In the table that follows, each of 8 crystals of two elements is listed with its Fermi velocity and density of states near the Fermi level, as calculated in FLEUR with LDA. Before these calculations, the structures were relaxed with PBEsol, a different method.

```
crystal  structure  mean Fermi velocity (×10⁵ m/s)  DOS within 0.2 eV of the Fermi level (states/eV per atom)
HfTa          Cmmm                           4.324                                                      1.599
NiMo2       I4/mmm                           2.013                                                      1.461
MnS      rock salt                           5.344                                                      0.749
ZrSb     rock salt                           5.989                                                      0.645
VC       rock salt                           4.730                                                      0.552
HgSe     rock salt                           7.033                                                      0.514
YS       rock salt                           9.169                                                      0.434
SiSn         I-4m2                          12.483                                                      0.402
```

The Fermi velocity ranges from 2.013 ×10⁵ m/s for NiMo2 up to 12.483 ×10⁵ m/s for SiSn. As a rule, though not without exceptions, a higher Fermi velocity goes together with a lower density of states near the Fermi level in this table. A case that runs against it is HfTa, whose Fermi velocity of 4.324 ×10⁵ m/s exceeds the 2.013 ×10⁵ m/s of NiMo2, while its density of states near the Fermi level of 1.599 states/eV per atom is higher than the value for NiMo2, 1.461 states/eV per atom.